# A table of density and volume per atom for crystals that contain indium

The table gives calculated density and volume per atom for 12 crystals that contain indium. The calculations were done in UPET at the PET-MAD-S 1.6 level. We did not need any calculation for the mean atomic mass, because it comes straight from the formula.

| crystal | density (g/cm³) | mean atomic mass (u) | volume per atom (Å³) |
|---|---|---|---|
| Cs3RbLi2In2I12 (R3m) | 4.54 | 113 | 41.173 |
| Sr4AlIn3Sn4 (P3m1) | 5.36 | 100 | 30.925 |
| GaIn3SbP3 (Pmm2) | 4.99 | 79 | 26.173 |
| Al3GaIn2As6 (C2) | 4.66 | 69 | 24.625 |
| Zr3In (I4/mmm) | 7.20 | 97 | 22.410 |
| Ga2InP3 (Cm) | 4.37 | 58 | 21.998 |
| AlIn2P2N (P3m1) | 4.53 | 55 | 20.336 |
| Ga2InTl3C3 (P-62m) | 8.47 | 100 | 19.685 |
| MgZrInRu (P4mm) | 7.18 | 83 | 19.162 |
| In2O3 (Ia-3) | 7.04 | 56 | 13.093 |
| Ga3In3B2N8 (Cm) | 6.04 | 43 | 11.809 |
| Al5InN6 (P2/m) | 5.12 | 28 | 9.015 |

In general, the mean atomic mass and the volume per atom go up together, although not in every case. This does not hold for Ga2InTl3C3 and Al3GaIn2As6, though: the mean atomic mass of Ga2InTl3C3 is higher (100 u compared with 69 u), yet its volume per atom is smaller than that of Al3GaIn2As6 (19.685 Å³ compared with 24.625 Å³).

The same thing happens with MgZrInRu and Ga2InP3. Even though MgZrInRu has the higher mean atomic mass, at 83 u versus 58 u, its volume per atom is smaller: 19.162 Å³ for MgZrInRu and 21.998 Å³ for Ga2InP3. Cs3RbLi2In2I12 comes out with the largest volume per atom in the table, 41.173 Å³, while Al5InN6 has the smallest, 9.015 Å³.